**Density of states near the Fermi level and work function in a set of films with (11-20) faces that contain nitrogen**

Below are 14 films with (11-20) faces that contain nitrogen. Their density of states near the Fermi level and work function come from PBE calculations carried out in GPAW 26.7.0. A relaxation with PBEsol preceded these calculations and fixed the structures.

```
crystal          crystal structure                    film  DOS within 0.2 eV of the Fermi level (states/eV per atom)  work function (eV)
TaNbCN(11-20)                  R3m                   6.3 Å                                                       0.55                 3.9
WN(11-20)                  WC type                   4.3 Å                                                       0.66                 4.4
NbN(11-20)                 WC type                  10.3 Å                                                       0.45                 4.1
In2SbN(11-20)                  R3m                   7.8 Å                                                       0.15                 4.0
TaNbN2(11-20)                P-6m2                   7.4 Å                                                       0.48                 4.0
TaWN2(11-20)                  P3m1                   4.5 Å                                                       0.36                 3.5
Ta3W2N5(11-20)                   –   7 Å, W at the surface                                                       0.52                 4.8
TiVCN(11-20)                   R3m                   8.8 Å                                                       0.42                 3.8
B3PN2(11-20)                  P3m1                   4.1 Å                                                       0.13                 5.1
ZrWN2(11-20)                 P-6m2                   5.5 Å                                                       0.21                 3.2
Sr2N(11-20)                   R-3m                   9.5 Å                                                       0.39                 2.2
Ca2N(11-20)                   R-3m                   8.9 Å                                                       0.33                 2.3
ZnSnN2(11-20)                P-6m2                   7.3 Å                                                       0.25                 4.4
Ba4Ca6N5(11-20)                  –  9 Å, Ba at the surface                                                       0.35                 2.0
```

The work function does not follow the density of states near the Fermi level in any clear way here. The work function ranges from 2.0 eV for Ba4Ca6N5(11-20) to 5.1 eV for B3PN2(11-20).